# Longitudinal speed of sound and maximum zone-centre phonon frequency without LO shift for a set of crystals of three elements

Here are 16 crystals of three elements with their longitudinal speed of sound and maximum zone-centre phonon frequency without LO shift. None of these numbers were measured. They come from PET-MAD-S 1.6 calculations run in UPET 0.3.1.

| crystal | structure | longitudinal speed of sound (km/s) | max. phonon at Γ, no LO shift (cm⁻¹) |
|---|---|---|---|
| Cs3RbCl4 | Im-3m | 2.996 | 127.9 |
| AgBiF4 | Pmn2_1 | 3.319 | 395.3 |
| GaInSb2 | P-4m2 | 3.699 | 203.4 |
| NaAlGa3 | P6/mmm | 3.711 | 293.2 |
| Hf2AlCu | Heusler | 3.747 | 310.8 |
| Cu4BrCl3 | P3m1 | 3.959 | 260.6 |
| NbCu2Pt | P4/mmm | 4.249 | 212.2 |
| Al2CuIr | P4/mmm | 5.229 | 381.2 |
| Al3Ga2As5 | R3m | 5.272 | 387.1 |
| HfWO4 | P2_1 | 5.415 | 711.2 |
| VZn2Al | P4/mmm | 5.912 | 349.6 |
| TiAl2Cu | P-6m2 | 6.154 | 329.6 |
| Ga5AsN4 | I-4m2 | 6.285 | 645.9 |
| TiAl5Ru6 | Cmmm | 6.444 | 361.2 |
| Ru3WO8 | P2/m | 6.532 | 678.0 |
| ZrRu3N4 | C2/m | 6.701 | 633.8 |

Sort the crystals by maximum zone-centre phonon frequency without LO shift, and the longitudinal speed of sound mostly climbs along with it. Not every crystal fits. AgBiF4 has a higher maximum zone-centre phonon frequency without LO shift than NbCu2Pt, 395.3 cm⁻¹ against 212.2 cm⁻¹. Yet its longitudinal speed of sound is lower, 3.319 km/s against 4.249 km/s. At the top for longitudinal speed of sound stands ZrRu3N4, with 6.701 km/s. At the bottom stands Cs3RbCl4, with 2.996 km/s. 3 crystals in the table contain ruthenium. Their mean longitudinal speed of sound is 6.559 km/s. For the rest, it is 4.611 km/s.